In the following table, 13 crystals of space group P4/mmm are compared by their degree of spin polarisation near the Fermi level and volume per atom, each value calculated with LDA in VASP.

\begin{tabular}{lrr}
\hline
crystal & degree of spin polarisation (\%) & volume per atom (Å³) \\
\hline
Fe2Pd4SiGe & 67.3 & 13.1 \\
FePt & 12.8 & 13.1 \\
Fe2Ni2Pd5Si & 61.8 & 12.7 \\
TiAl2BiO6 & 96.0 & 9.7 \\
Fe2SnPbO6 & 21.5 & 10.4 \\
SrHfFe2O6 & 59.6 & 9.8 \\
Co2AuSn & 57.1 & 13.7 \\
La2AlFeO6 & 77.8 & 10.5 \\
Mn6ZnAuN2 & 8.0 & 10.5 \\
La2ScFeS6 & 79.4 & 19.8 \\
AlCo6W & 16.3 & 10.6 \\
Fe5Co3Pd2 & 49.3 & 11.5 \\
TiCrCN & 41.2 & 8.8 \\
\hline
\end{tabular}

With 96.0 %, TiAl2BiO6 shows the highest degree of spin polarisation near the Fermi level of the set, whereas Mn6ZnAuN2, at 8.0 %, shows the lowest degree of spin polarisation near the Fermi level. Comparing degree of spin polarisation near the Fermi level with volume per atom across the table reveals no clear pattern.